Calculated values of density and volume per atom for 9 crystals that contain antimony are collected in the table. The calculations used WC in SIESTA. The mean atomic mass needs no calculation of the crystal, since the formula fixes it.

```
crystal,density (g/cm³),volume per atom (Å³),mean atomic mass (u)
Rb2AuSbI6 (P4/mmm),5.11,40.6,125.1
GaInSbP (Cm),5.12,27.4,84.3
Sb4P3I3 (Pm),5.45,29.3,96.1
Ga3InSb4 (R3m),5.49,30.6,101.4
Mg4In8SbAs3 (Cm),5.61,25.2,85.1
SbTe2I (Pmma),5.96,35.1,126.0
CuSbTe2 (R-3m),7.34,24.9,110.1
Cu7Ag2Sn2Sb (P3m1),9.27,15.2,85.0
TaNbSb4 (P2/c),9.30,22.6,126.8
```

Rb2AuSbI6 shows the largest volume per atom here (40.6 Å³), Cu7Ag2Sn2Sb the smallest (15.2 Å³). Crystals with a larger volume per atom mostly have a lower density, though not without exceptions. Against the trend, the density of SbTe2I (5.96 g/cm³) is higher than that of GaInSbP (5.12 g/cm³), even though the volume per atom of SbTe2I is larger, 35.1 Å³ against 27.4 Å³. Density equals mean atomic mass divided by volume per atom. SbTe2I has the larger volume per atom, but its atoms average 126.0 u against 84.3 u for GaInSbP, which makes SbTe2I the denser of the two. Mg4In8SbAs3 and CuSbTe2 have nearly the same volume per atom, 25.2 Å³ and 24.9 Å³, yet clearly different values of density: 5.61 g/cm³ and 7.34 g/cm³. Taking the 3 crystals that contain iodine as one group, their mean volume per atom is 35.0 Å³, against 24.3 Å³ for the rest.